# Crystals that contain silver: Young's modulus and bulk modulus

For 17 crystals that contain silver, Young's modulus and bulk modulus were calculated with PBEsol in VASP and are tabulated below.

```json
[
  {"crystal": "ScAg2SbS4", "structure": "P2/m", "Young's modulus (GPa)": 59, "bulk modulus (GPa)": 80.8},
  {"crystal": "LiNbAg2S4", "structure": "P-42m", "Young's modulus (GPa)": 28, "bulk modulus (GPa)": 21.1},
  {"crystal": "Mg4GaInAg2S8", "structure": "Amm2", "Young's modulus (GPa)": 49, "bulk modulus (GPa)": 61.7},
  {"crystal": "ZrInAgTe3", "structure": "P2_1/m", "Young's modulus (GPa)": 47, "bulk modulus (GPa)": 32.8},
  {"crystal": "Ag2AuPd", "structure": "Pmm2", "Young's modulus (GPa)": 120, "bulk modulus (GPa)": 153.1},
  {"crystal": "CuAg2PS4", "structure": "I-4", "Young's modulus (GPa)": 33, "bulk modulus (GPa)": 75.6},
  {"crystal": "Ag2F", "structure": "CdI2 type", "Young's modulus (GPa)": 65, "bulk modulus (GPa)": 105.8},
  {"crystal": "NiAg3", "structure": "Cu3Au type", "Young's modulus (GPa)": 103, "bulk modulus (GPa)": 137.4},
  {"crystal": "AgAuSn2", "structure": "P-3m1", "Young's modulus (GPa)": 60, "bulk modulus (GPa)": 79.9},
  {"crystal": "LiAgS", "structure": "half-Heusler", "Young's modulus (GPa)": 61, "bulk modulus (GPa)": 61.5},
  {"crystal": "Cs2AgBiI5Br", "structure": "I4mm", "Young's modulus (GPa)": 23, "bulk modulus (GPa)": 23.0},
  {"crystal": "AgPt7", "structure": "Fm-3m", "Young's modulus (GPa)": 223, "bulk modulus (GPa)": 267.7},
  {"crystal": "AgI", "structure": "zinc blende", "Young's modulus (GPa)": 18, "bulk modulus (GPa)": 34.4},
  {"crystal": "Ag2Te", "structure": "P2_1/c", "Young's modulus (GPa)": 50, "bulk modulus (GPa)": 70.8},
  {"crystal": "InAg3", "structure": "Pmm2", "Young's modulus (GPa)": 68, "bulk modulus (GPa)": 102.2},
  {"crystal": "AgBiS2", "structure": "R-3m", "Young's modulus (GPa)": 57, "bulk modulus (GPa)": 76.1},
  {"crystal": "LiAgH2", "structure": "Pmn2_1", "Young's modulus (GPa)": 59, "bulk modulus (GPa)": 49.8}
]
```

Where the Young's modulus is higher, the bulk modulus is usually higher too. One departure: LiAgS exceeds AgBiS2 in Young's modulus (61 GPa against 57 GPa), while its bulk modulus of 61.5 GPa is lower than the 76.1 GPa of AgBiS2.